The values in this table were calculated, not taken from elsewhere: gap between filled and empty levels and maximum atomic spin moment for 9 sulfur-doped crystals that contain chlorine, from PBE runs in GPAW.

| crystal | crystal structure | defect | gap between filled and empty levels (eV) | max. spin moment of an atom (μB) |
|---|---|---|---|---|
| NaLiBrCl | R3m | S-doped, −1.5% biaxial strain in the (0001) plane, cell of 28 atoms | 0.000 | 0.37 |
| Cs2Rb2PCl | R-3m | S-doped, cell of 24 atoms | 0.000 | 0.09 |
| Cs2HfCl6 | Fm-3m | S-doped, cell of 36 atoms | 0.000 | 0.42 |
| Na4AgCl5 | Immm | S-doped, cell of 30 atoms | 0.137 | 0.21 |
| BaSrCl2F2 | Imma | S-doped, cell of 24 atoms | 0.479 | 0.44 |
| NaBiCl2F2 | P4mm | S-doped, cell of 24 atoms | 0.593 | 0.40 |
| Mg2ZnCl6 | – | S-doped, sheet, cell of 27 atoms | 0.640 | 0.40 |
| TiZnCl2O2 | – | S-doped, sheet, cell of 24 atoms | 0.736 | 0.45 |
| MgCl2 | P4_2/mnm | S-doped, −1% biaxial strain in the (001) plane, cell of 24 atoms | 1.032 | 0.46 |

Crystals with a larger maximum atomic spin moment mostly had a larger gap between filled and empty levels as well. One exception was S-doped Cs2HfCl6: its maximum atomic spin moment was larger than that of S-doped Na4AgCl5 (0.42 μB against 0.21 μB), yet its gap between filled and empty levels was smaller (0.000 eV against 0.137 eV). I found a further exception in S-doped BaSrCl2F2 compared with S-doped Mg2ZnCl6. The maximum atomic spin moment of S-doped BaSrCl2F2 was larger (0.44 μB vs. 0.40 μB), but the gap between filled and empty levels of S-doped BaSrCl2F2 was smaller (0.479 eV vs. 0.640 eV).